**Calculated mean nearest-neighbour distance, shear modulus, density and transverse speed of sound of crystals that contain lead**

Below you will find 14 crystals that contain lead. Their mean nearest-neighbour distance, shear modulus, density and transverse speed of sound were computed with PET-MAD-S 1.6 in UPET 0.3.1.

| crystal | structure | mean nearest-neighbour distance (Å) | shear modulus (GPa) | density (g/cm³) | transverse speed of sound (km/s) |
|---|---|---|---|---|---|
| AuPb4 | Ccce | 2.9900 | 7.51 | 11.5 | 0.808 |
| Sr2Pb2Bi3Cl3 | Cm | 3.0363 | 8.30 | 6.4 | 1.135 |
| PbSeO3 | P2_1/m | 1.8648 | 14.36 | 7.0 | 1.437 |
| GeSn5Pb4 | Imm2 | 2.8338 | 16.33 | 6.8 | 1.551 |
| SiSnPb | P3m1 | 2.6978 | 17.97 | 6.2 | 1.701 |
| Pb2SeS | Imma | 3.0231 | 24.62 | 7.7 | 1.783 |
| ZnCu2PbS4 | Ama2 | 2.3364 | 20.35 | 5.4 | 1.950 |
| Li2PbF6 | P321 | 2.0014 | 20.00 | 5.2 | 1.958 |
| Ge5Pb | P2_1 | 2.5348 | 27.82 | 6.7 | 2.031 |
| Mg10TlPb | C2 | 3.1763 | 17.27 | 3.9 | 2.103 |
| CdSn2PbS4 | P4/mmm | 2.8926 | 26.96 | 5.9 | 2.142 |
| Au4PbP10 | R3m | 2.2909 | 39.04 | 7.0 | 2.358 |
| Si3Ge5SnPb | P1 | 2.4628 | 37.61 | 5.2 | 2.678 |
| Ca3PbF8 | Pm-3m | 2.3984 | 37.46 | 4.6 | 2.858 |

The shear modulus ranges from 7.51 GPa for AuPb4 up to 39.04 GPa for Au4PbP10. On the whole, a higher shear modulus goes with a higher transverse speed of sound in this table. Expect some exceptions. Compare Pb2SeS with Mg10TlPb: Pb2SeS has a higher shear modulus (24.62 GPa versus 17.27 GPa), and still its transverse speed of sound of 1.783 km/s is lower than the 2.103 km/s of Mg10TlPb. Another exception is Au4PbP10: it has a higher shear modulus than Ca3PbF8 (39.04 GPa versus 37.46 GPa), but its transverse speed of sound is lower (2.358 km/s versus 2.858 km/s).